The densities of states near the Fermi level shown here were obtained from SCAN calculations in VASP for 14 crystals that contain hafnium. For the geometry, structures that had previously been relaxed with PBEsol were used. No calculation was needed for the mean atomic mass, as it was obtained from the formula of each crystal.

```
crystal        structure  mean atomic mass (u)  DOS within 0.2 eV of the Fermi level (states/eV per atom)
KYHf2Te6            Amm2                 125.1                                                      0.138
HfSi                Pnma                 103.3                                                      0.207
HfFeGe             P-62m                 102.3                                                      0.566
Hf4Al2CN           P-3m1                  99.2                                                      0.334
HfV2         cubic Laves                  93.5                                                      2.071
HfVWC2               R3m                  87.5                                                      0.289
Hf3VAlSi3             Pm                  87.2                                                      0.299
Zr2Hf2Si3Ge           Pm                  87.0                                                      0.245
HfTaVC2              R3m                  86.9                                                      0.367
Hf4VC5              R-3m                  82.5                                                      0.256
Hf3Mo2N5            R-3m                  79.7                                                      0.415
HfNbSnPbO6         F-43m                  69.3                                                      0.425
HfNb3N4            P-6m2                  64.2                                                      0.179
HfSi3Ge2C2          P3m1                  54.0                                                      0.274
```

I looked for a link between density of states near the Fermi level and mean atomic mass but found none that was clear in these data. At the top end, the density of states near the Fermi level of HfV2 was 2.071 states/eV per atom. At the bottom end was KYHf2Te6, with a density of states near the Fermi level of 0.138 states/eV per atom.

It should be kept in mind that calculations of this kind cannot tell whether every one of these crystals can be made. Some have only been proposed on paper.